The following table reports calculated values of the formation energy, maximum atomic spin moment and band gap for 6 crystals that contain zinc, obtained at the PBEsol level in Quantum ESPRESSO 7.5. Only the mean atomic mass is independent of the calculations, being determined by the formula alone.

| crystal | structure | mean atomic mass (u) | formation energy (eV/atom) | max. spin moment of an atom (μB) | band gap (eV) |
|---|---|---|---|---|---|
| MnZnTe2 | P-3m1 | 94 | −0.0498 | 4.074 | 0.0 |
| ZnAlFe2Co4 | P4/mmm | 55 | −0.1451 | 2.750 | 0.0 |
| MnZn5O6 | P3m1 | 40 | −1.4273 | 3.784 | 0.0 |
| ZnFe2S4 | spinel | 44 | −0.5468 | 0.909 | 0.0 |
| ZnCoSe2 | Cm | 71 | −0.2528 | 1.779 | 0.0 |
| Mn3Zn2O5 | I4/mmm | 38 | −1.2570 | 3.917 | 0.0 |

On the whole, the formation energy and the mean atomic mass rise together: where the formation energy is higher, the mean atomic mass is usually higher too. A counterexample is provided by ZnAlFe2Co4, whose formation energy is higher than that of ZnCoSe2 (−0.1451 eV/atom against −0.2528 eV/atom) while its mean atomic mass is lower (55 u against 71 u).